Table entries give the density, formation energy and mean nearest-neighbour distance for 10 crystals of space group Fddd. These values come from PET-OMat-S calculations carried out in UPET.

| crystal | density (g/cm³) | formation energy (eV/atom) | mean nearest-neighbour distance (Å) |
|---|---|---|---|
| NbSn2 | 8.0 | -0.17 | 2.903 |
| SrN6 | 2.6 | -0.29 | 1.403 |
| Al2Co | 4.5 | -0.42 | 2.422 |
| TiGe2 | 6.6 | -0.43 | 2.640 |
| VPdPt | 13.4 | -0.44 | 2.690 |
| HfSi2 | 8.0 | -0.47 | 2.639 |
| NbSi2 | 5.6 | -0.55 | 2.569 |
| Al2Ru | 6.1 | -0.66 | 2.593 |
| Rb2Pd3Se4 | 5.2 | -0.73 | 2.766 |
| K2LiVS4 | 2.0 | -1.19 | 2.486 |

The density ranges from 2.0 g/cm³ for K2LiVS4 to 13.4 g/cm³ for VPdPt. Where the mean nearest-neighbour distance is larger, the density is mostly higher too. The tendency does not hold for Rb2Pd3Se4 and HfSi2. Of the two, Rb2Pd3Se4 has the larger mean nearest-neighbour distance, at 2.766 Å compared with 2.639 Å. Its density, however, is lower: 5.2 g/cm³ compared with 8.0 g/cm³. With mean nearest-neighbour distances of 2.690 Å and 2.639 Å, VPdPt and HfSi2 are close in mean nearest-neighbour distance. In density they are far apart, at 13.4 g/cm³ and 8.0 g/cm³.